**Effective electron mass, lattice parameter a, band gap and lattice parameter b for a set of crystals of space group Pca2_1 that contain nitrogen**

The following table contains the effective electron mass, lattice parameter a, band gap and lattice parameter b of 7 crystals of space group Pca2_1 that contain nitrogen. All values are calculated, using PBEsol in VASP. The band gaps from PBEsol should be read with the usual reservation that they are typically smaller than those measured.

| crystal | electron mass (mₑ) | a (Å) | band gap (eV) | b (Å) |
|---|---|---|---|---|
| NaGeNO | 0.3 | 5.5959 | 3.0 | 7.4014 |
| ScAlN2 | 0.8 | 5.7635 | 1.3 | 7.0389 |
| InAlN2 | 0.2 | 5.6933 | 1.5 | 6.7363 |
| LiSnNO | 0.3 | 5.7657 | 1.5 | 6.7274 |
| LiGeNO | 0.4 | 5.4048 | 3.4 | 6.4664 |
| GaAlN2 | 0.3 | 5.4477 | 3.0 | 6.2894 |
| AlBN2 | 0.7 | 4.7917 | 4.3 | 5.9239 |

On the whole, the band gap is smaller where the lattice parameter a is larger, though the tendency is not strict. LiSnNO and ScAlN2 run against this tendency. LiSnNO has the larger lattice parameter a of the two (5.7657 Å against 5.7635 Å), yet its band gap is larger (1.5 eV against 1.3 eV). The lattice parameter a ranges from 4.7917 Å for AlBN2 to 5.7657 Å for LiSnNO.